Table of densities for crystals that contain tungsten

VASP calculations with PBE gave the densities of the 12 crystals that contain tungsten tabulated below. Unlike the other columns, the mean atomic mass comes from the formula alone.

| crystal | density (g/cm³) | mean atomic mass (u) |
|---|---|---|
| ReW3 (P4_2/mmc) | 19.052 | 184.43 |
| Ta2RuW (P4/mmm) | 16.303 | 161.70 |
| Ta3W3N4 (P4mm) | 16.221 | 115.04 |
| WMo (P4/nmm) | 14.538 | 139.90 |
| NbW (P2_1/m) | 13.561 | 138.37 |
| NbW2C3 (Immm) | 12.803 | 82.77 |
| MgW (Cmmm) | 10.099 | 104.07 |
| Ta3WO8 (P2/m) | 9.983 | 71.22 |
| W3MoSi8 (C2/m) | 8.837 | 72.68 |
| Al5RhWMo (P4/mmm) | 7.117 | 64.70 |
| W3MoO12 (Pmm2) | 6.059 | 52.47 |
| La2WS6 (R-3) | 5.393 | 72.67 |

ReW3 has the highest density in the table (19.052 g/cm³), La2WS6 the lowest density (5.393 g/cm³). Where the mean atomic mass is higher, the density is mostly higher as well. Against this, La2WS6 has a higher mean atomic mass than Al5RhWMo (72.67 u against 64.70 u) but a lower density (5.393 g/cm³ against 7.117 g/cm³). Although its atoms are heavier, La2WS6 is the less dense of the two because they take up more room: 22.375 Å³ per atom against 15.097 Å³ for Al5RhWMo.